The 11 crystals of space group I-4 considered here were each calculated with r2SCAN, using the unnamed plane-wave code, and their formation energy and minimum direct gap are collected in the table.

```json
[
  {"crystal": "AlGaSe5", "formation energy (eV/atom)": -0.56, "minimum direct gap (eV)": 2.071},
  {"crystal": "AlIn2BN4", "formation energy (eV/atom)": -0.57, "minimum direct gap (eV)": 1.849},
  {"crystal": "AlGaHgSe4", "formation energy (eV/atom)": -0.72, "minimum direct gap (eV)": 1.790},
  {"crystal": "NaCdAgSiS4", "formation energy (eV/atom)": -0.82, "minimum direct gap (eV)": 2.260},
  {"crystal": "LiAl2AgSe4", "formation energy (eV/atom)": -1.01, "minimum direct gap (eV)": 2.704},
  {"crystal": "AgAuRe2O8", "formation energy (eV/atom)": -1.26, "minimum direct gap (eV)": 1.637},
  {"crystal": "ScBiO4", "formation energy (eV/atom)": -1.74, "minimum direct gap (eV)": 2.787},
  {"crystal": "ScSbO4", "formation energy (eV/atom)": -2.19, "minimum direct gap (eV)": 4.361},
  {"crystal": "AgSiBO4", "formation energy (eV/atom)": -2.22, "minimum direct gap (eV)": 3.506},
  {"crystal": "ScAsO4", "formation energy (eV/atom)": -2.33, "minimum direct gap (eV)": 5.442},
  {"crystal": "ScPO4", "formation energy (eV/atom)": -3.02, "minimum direct gap (eV)": 5.792}
]
```

Among the crystals in the table, AlGaSe5 has the highest formation energy, at -0.56 eV/atom, and ScPO4 has the lowest formation energy, at -3.02 eV/atom. For most pairs of crystals in the table, the one with the higher formation energy has the smaller minimum direct gap. One departure from the trend concerns AlGaSe5 and AgAuRe2O8. With -0.56 eV/atom against -1.26 eV/atom, AlGaSe5 has the higher formation energy, but its minimum direct gap (2.071 eV) is larger than that of AgAuRe2O8 (1.637 eV). The 6 crystals that contain oxygen have a mean formation energy of -2.13 eV/atom, compared with -0.74 eV/atom for the remaining ones. Moving down the group for the element that varies gives ScPO4 -3.02 eV/atom, ScAsO4 -2.33 eV/atom, ScSbO4 -2.19 eV/atom, ScBiO4 -1.74 eV/atom, with an increase in formation energy at every step.